The longitudinal speed of sound, elastic constant C11 and maximum zone-centre phonon frequency without LO shift of crystals of space group P3m1

The longitudinal speed of sound, elastic constant C11 and maximum zone-centre phonon frequency without LO shift of 14 crystals of space group P3m1 were calculated with LDA by means of CP2K 2026.2. The values are reported in the table below.

| crystal | longitudinal speed of sound (km/s) | C11 (GPa) | max. phonon at Γ, no LO shift (cm⁻¹) |
|---|---|---|---|
| Al3Ga3SbAs5 | 5.1 | 130 | 378.9 |
| Al3As2P | 6.4 | 147 | 434.6 |
| Cd2Hg2SeS3 | 3.6 | 85 | 290.0 |
| Si3Sn2C | 5.7 | 146 | 721.5 |
| Hg4TeSe3 | 3.0 | 72 | 181.6 |
| Al3P2N | 8.1 | 174 | 677.7 |
| Al3SbAs2 | 5.4 | 124 | 375.2 |
| AlCuAg | 4.9 | 185 | 302.9 |
| GeSnSeS | 3.2 | 59 | 268.6 |
| YGaN2 | 5.9 | 200 | 646.6 |
| AlNiCu | 6.0 | 254 | 361.8 |
| Al2BiAs | 4.3 | 101 | 354.3 |
| Al3Sb2As | 5.1 | 113 | 361.9 |
| Ca2BiCl | 3.3 | 51 | 247.7 |

A tendency is seen for the longitudinal speed of sound to increase with the maximum zone-centre phonon frequency without LO shift: crystals with a higher maximum zone-centre phonon frequency without LO shift mostly show a higher longitudinal speed of sound. An exception is provided by Al3Ga3SbAs5 and AlNiCu. The maximum zone-centre phonon frequency without LO shift is higher for Al3Ga3SbAs5, at 378.9 cm⁻¹ compared with 361.8 cm⁻¹, yet the longitudinal speed of sound of Al3Ga3SbAs5 is lower, at 5.1 km/s compared with 6.0 km/s. Of the crystals listed, 3 contain selenium. Their mean maximum zone-centre phonon frequency without LO shift is 246.7 cm⁻¹, against 442.1 cm⁻¹ for the others.